# Calculated ionisation energy, minimum direct gap and electron affinity for films with (010) faces

For 16 films with (010) faces, the table reports the ionisation energy, minimum direct gap and electron affinity. These are calculated values: GPAW 26.7.0 was used with PBE0@PBE throughout. All crystal structures in this set come from an earlier relaxation with LDA.

| crystal | crystal structure | film | ionisation energy (eV) | minimum direct gap (eV) | electron affinity (eV) |
|---|---|---|---|---|---|
| Si2GeN4(010) | P2_1/m | 4.4 Å | 7.109 | 2.77 | 4.42 |
| ZrHfO4(010) | Pmmn | 7.1 Å | 7.265 | 6.21 | 1.13 |
| SrLiSb(010) | Pnma | 7.1 Å | 4.045 | 2.41 | 1.63 |
| Ga2S3(010) | Cc | 9.5 Å | 7.201 | 3.80 | 3.40 |
| YTaO4(010) | P2/c | 16.1 Å | 9.219 | 7.04 | 2.32 |
| ZrO2(010) | P2_1/c | 7.8 Å | 5.130 | 4.19 | 0.94 |
| Al3GaSbAs3(010) | Cm | 8.1 Å | 5.821 | 2.59 | 3.62 |
| Ta2O5(010) | Cmmm | 6.5 Å | 7.188 | 5.51 | 2.69 |
| ZnCdHgS3(010) | Imm2 | 5.9 Å | 6.639 | 3.12 | 3.52 |
| MgZn2TeS2(010) | – | 12 Å, Te at the surface | 5.402 | 2.78 | 2.62 |
| SnSiO4(010) | Cmmm | 15.9 Å | 8.807 | 4.35 | 4.57 |
| ZnCd2Te2S(010) | Imm2 | 8.6 Å | 5.932 | 2.53 | 3.40 |
| ZnCd2Te2Se(010) | Imm2 | 10.9 Å | 5.974 | 2.63 | 3.34 |
| Li2TaNbN4(010) | C2/m | 7.6 Å | 5.309 | 2.44 | 2.87 |
| Ga3AlAs4(010) | Cm | 5.9 Å | 6.095 | 2.17 | 3.95 |
| MgZn2SeS2(010) | – | 12 Å, Se at the surface | 6.710 | 4.06 | 2.65 |

The ionisation energy ranges from 4.045 eV for SrLiSb(010) to 9.219 eV for YTaO4(010). As a general tendency, the minimum direct gap is larger where the ionisation energy is higher. Compare Ga3AlAs4(010) with ZrO2(010). Although Ga3AlAs4(010) has the higher ionisation energy (6.095 eV, against 5.130 eV for ZrO2(010)), its minimum direct gap of 2.17 eV is smaller than the 4.19 eV of ZrO2(010). Si2GeN4(010) and Ta2O5(010) are a useful pair to compare. Their ionisation energy is nearly equal, 7.109 eV and 7.188 eV, while the minimum direct gap differs clearly, 2.77 eV and 5.51 eV. Averaged over the 5 crystals that contain oxygen, the ionisation energy is 7.522 eV. For the remaining crystals the mean is 6.022 eV.